The following table gathers 11 crystals that contain carbon. For each of them, the density of states near the Fermi level, elastic constant C11 and density were obtained by calculation with LDA in VASP.

```
crystal                    DOS within 0.2 eV of the Fermi level (states/eV per atom)  C11 (GPa)  density (g/cm³)
TaC (rock salt)                                                                 0.31     805.21           14.793
VC (rock salt)                                                                  0.53     741.53            6.098
TaNbC2 (P4/mmm)                                                                 0.33     682.31           11.403
RbC8 (P6/mmm)                                                                   0.23     646.38            2.596
ZrC (rock salt)                                                                 0.15     521.97            6.828
NaMoC3 (cubic perovskite)                                                       0.69     387.28            3.854
NbSiC2 (P6_3mc)                                                                 0.41     385.91            5.029
TaC (zinc blende)                                                               0.37     349.47           11.795
ScAg3C (Pm-3m)                                                                  0.83     226.43            8.193
Cd2C (antifluorite)                                                             0.12     214.45            8.357
ScHg3C (Pm-3m)                                                                  0.55     111.78           11.358
```

Between the elastic constant C11 and the density of states near the Fermi level no clear relation can be seen in this table. It is useful to split the table. The 3 crystals that contain tantalum average 612.33 GPa in elastic constant C11, while the others average 404.47 GPa. The highest elastic constant C11 in the table belongs to TaC (rock salt) (805.21 GPa), the lowest to ScHg3C (111.78 GPa).